### A comparison of density of states near the Fermi level and substitution energy across magnesium-doped crystals

For this report I calculated the density of states near the Fermi level and substitution energy of 18 magnesium-doped crystals, using PBEsol in GPAW, and the results are gathered in the table below.

| crystal | crystal structure | defect | DOS within 0.4 eV of the Fermi level (states/eV per atom) | substitution energy (eV) |
|---|---|---|---|---|
| Au | bcc | Mg-doped, cell of 32 atoms | 0.28 | -1.530 |
| SrAg4BiSb | R3m | Mg-doped, cell of 28 atoms | 0.20 | -0.621 |
| CdAuSn2 | P-3m1 | Mg-doped, cell of 36 atoms | 0.36 | -0.561 |
| Li3Ag | P6_3/mmc | Mg-doped, cell of 24 atoms | 0.34 | -0.197 |
| LiGa2Pt | Heusler | Mg-doped, cell of 32 atoms | 0.24 | -0.151 |
| In2SbP | R3m | Mg-doped, cell of 28 atoms | 0.13 | -0.099 |
| In3Sb2As | P3m1 | Mg-doped, cell of 24 atoms | 0.15 | 0.019 |
| BeAuSb | P6_3mc | Mg-doped, cell of 24 atoms | 0.20 | 0.035 |
| Cu2Sb | P4/nmm | Mg-doped, cell of 24 atoms | 0.30 | 0.119 |
| Al | hcp | Mg-doped, cell of 48 atoms | 0.39 | 0.171 |
| Li5AlAgSn | R3m | Mg-doped, cell of 32 atoms | 0.32 | 0.193 |
| SiGe2C | P3m1 | Mg-doped, cell of 36 atoms | 0.19 | 0.646 |
| LiAl | I4_1/amd | Mg-doped, −0.75% biaxial strain in the (001) plane, cell of 32 atoms | 0.22 | 0.806 |
| SiSn | P3m1 | Mg-doped, cell of 36 atoms | 0.16 | 1.018 |
| Ca2LiTl | Heusler | Mg-doped, cell of 32 atoms | 0.59 | 1.265 |
| Ti7TaSi8 | Pmmm | Mg-doped, cell of 32 atoms | 0.59 | 1.581 |
| LiC6 | P6/mmm | Mg-doped, −3% biaxial strain in the (0001) plane, cell of 42 atoms | 0.16 | 2.126 |
| Ti2WSi6 | C222 | Mg-doped, cell of 36 atoms | 0.32 | 3.118 |

The substitution energy is highest for Mg-doped Ti2WSi6, at 3.118 eV, and lowest for Mg-doped Au, at -1.530 eV. I could not find a clear connection between the substitution energy and the density of states near the Fermi level in these results. The 4 crystals that contain silicon have a mean substitution energy of 1.591 eV, whereas the others have a mean of 0.112 eV. The defect energies are for neutral defects, with atoms exchanged with the pure elements.